Longitudinal speed of sound, band gap and Poisson's ratio across crystals that contain scandium

The table lists longitudinal speed of sound, band gap and Poisson's ratio for 7 crystals that contain scandium. All values were calculated with PBEsol in the unnamed code.

```
crystal,structure,longitudinal speed of sound (km/s),band gap (eV),Poisson's ratio
YSc4N5,I4/mmm,9.2,0.00,0.194
Sc3AlN4,Pmmm,10.1,0.20,0.201
Sc2PSe,R-3m,6.4,0.00,0.228
Th3ScAs4,Pm-3m,4.5,0.00,0.291
Sc3AlO6,R3,8.9,4.39,0.294
ScAl5N6,P3m1,9.6,3.02,0.298
ScGa2N3,Imm2,7.0,2.40,0.335
```

Sorting by band gap roughly sorts by Poisson's ratio too. The crystals with a larger band gap mostly show a higher Poisson's ratio. The trend fails for Sc3AlN4 and Th3ScAs4. By band gap, Sc3AlN4 is ahead: 0.20 eV against 0.00 eV. By Poisson's ratio, the result is lower for Sc3AlN4: 0.201 against 0.291. The tendency also breaks for Sc3AlO6 and ScGa2N3. Sc3AlO6 leads in band gap with 4.39 eV to 2.40 eV. Its Poisson's ratio of 0.294 is nonetheless lower than the 0.335 found for ScGa2N3. Mean band gap: 2.54 eV for the 3 crystals that contain aluminium, 0.60 eV for all others.